**Calculated maximum gap near the Fermi level, change in volume per atom and distance to the site's neighbours for point defects in crystals that contain zinc**

Below are 9 point defects in crystals that contain zinc with their maximum gap near the Fermi level, change in volume per atom and distance to the site's neighbours. Each value was calculated in VASP with PBEsol.

```
crystal     crystal structure                                                             defect  max. gap near the Fermi level (eV)  change in volume (%)  mean distance to neighbours (Å)
MgZnO2             I2_12_12_1  Al-doped, −1% biaxial strain in the (100) plane, cell of 32 atoms                                 1.9                 0.193                             1.80
Zn3SO6                     R3                                         Al-doped, cell of 40 atoms                                 1.7                -1.567                             1.95
MgZnSe2                  P3m1                                          P-doped, cell of 36 atoms                                 1.5                -0.631                             2.38
ZnSnO3                    R-3                                         Ga-doped, cell of 40 atoms                                 1.2                 0.460                             2.06
ZnSnP2                  I-42d                                         In-doped, cell of 32 atoms                                 0.8                -0.212                             2.53
Zn2CdHgS4                P3m1                 6.25% As, +2.4% biaxial strain in the (0001) plane                                 0.6                 0.624                             2.47
ZnCd3Se2S2               P3m1                                         Cl-doped, cell of 32 atoms                                 0.5                 1.073                             2.74
Zn3CdHgS5                 R3m                                                           11.1% Ga                                 0.4                 1.639                             2.36
ZnTe                   P6_222                                                           8.33% Bi                                 0.2                 0.467                             2.66
```

In most cases, the distance to the site's neighbours is smaller where the maximum gap near the Fermi level is larger. This is a tendency, not a rule. In-doped ZnSnP2 is an exception. Its maximum gap near the Fermi level is larger than that of Zn3CdHgS5 with 11.1% Ga (0.8 eV against 0.4 eV). Yet its distance to the site's neighbours is larger: 2.53 Å against 2.36 Å. The distance to the site's neighbours is largest for Cl-doped ZnCd3Se2S2 and smallest for Al-doped MgZnO2. The values are 2.74 Å and 1.80 Å.